Listed below are 14 crystals of space group Cmcm together with their formation energy and mean nearest-neighbour distance. These values were obtained from calculations with MACE-MPA-0 performed in MACE.

| crystal | formation energy (eV/atom) | mean nearest-neighbour distance (Å) |
|---|---|---|
| CdSO4 | −1.54 | 1.619 |
| Li2SO4 | −2.01 | 1.653 |
| Li2SeO4 | −1.54 | 1.781 |
| Li2TeO4 | −1.57 | 1.894 |
| BaTe2O6 | −1.72 | 2.044 |
| NaNbO3 | −2.57 | 2.108 |
| La3NbO7 | −3.45 | 2.178 |
| SnSbClO2 | −1.39 | 2.410 |
| TiSi2 | −0.57 | 2.497 |
| ThAlPt2 | −1.06 | 2.722 |
| GdGa | −0.65 | 2.866 |
| CaSn | −0.66 | 3.114 |
| RbCaYTe3 | −1.34 | 3.124 |
| LiBi2 | −0.20 | 3.263 |

The formation energy was highest for LiBi2, at −0.20 eV/atom, and lowest for La3NbO7, at −3.45 eV/atom. In most cases, a higher formation energy was accompanied by a larger mean nearest-neighbour distance.

A comparison of CdSO4 and La3NbO7 gave a contrary result: CdSO4 had a higher formation energy (−1.54 eV/atom, against −3.45 eV/atom for La3NbO7), but its mean nearest-neighbour distance was smaller (1.619 Å, against 2.178 Å). Averaged over the 8 crystals that contain oxygen, the formation energy was −1.97 eV/atom, compared with −0.75 eV/atom for the remaining crystals.